### Films that contain selenium: calculated ionisation energy, electron affinity and band gap

I calculated the ionisation energy, electron affinity and band gap of 10 films that contain selenium with RPBE in VASP and list the results in the table below. For the crystal structures, I relied on a prior relaxation performed with PBE.

| crystal | crystal structure | film | ionisation energy (eV) | electron affinity (eV) | band gap (eV) |
|---|---|---|---|---|---|
| KSeClO3(001) | – | 7 Å, Se at the surface | 5.7 | 4.5 | 1.1 |
| Zn2Cd2Hg2Te3Se3(010) | – | 9 Å, Se at the surface | 5.3 | 4.4 | 0.9 |
| Pb6SeS5(100) | C2/m | 6.4 Å | 4.2 | 4.1 | 0.2 |
| ZnCd2Se2S(010) | Cm | 8.4 Å | 5.8 | 4.1 | 1.7 |
| Cd2TeSe(11-20) | P3m1 | 6.8 Å | 5.5 | 3.8 | 1.7 |
| Pb2TeSe(11-20) | R-3m | 9.0 Å | 4.7 | 3.6 | 1.1 |
| CuBiSeO(100) | P4/nmm | 7.9 Å | 4.1 | 3.6 | 0.5 |
| PbSe(110) | rock salt | 13.2 Å | 4.6 | 3.6 | 1.0 |
| MgZnSeS(11-20) | P3m1 | 6.1 Å | 5.9 | 3.2 | 2.8 |
| Pb5SeS4(010) | C2/m | 8.6 Å | 4.6 | 3.1 | 1.4 |

The ionisation energy ranges from 4.1 eV for CuBiSeO(100) to 5.9 eV for MgZnSeS(11-20). Crystals with a larger band gap tend to have a higher ionisation energy as well.

An exception: Pb5SeS4(010) has a larger band gap than Zn2Cd2Hg2Te3Se3(010) (1.4 eV against 0.9 eV), yet its ionisation energy of 4.6 eV is lower than the 5.3 eV of Zn2Cd2Hg2Te3Se3(010). The mean ionisation energy is 5.7 eV for the 3 crystals that contain zinc and 4.8 eV for those that do not.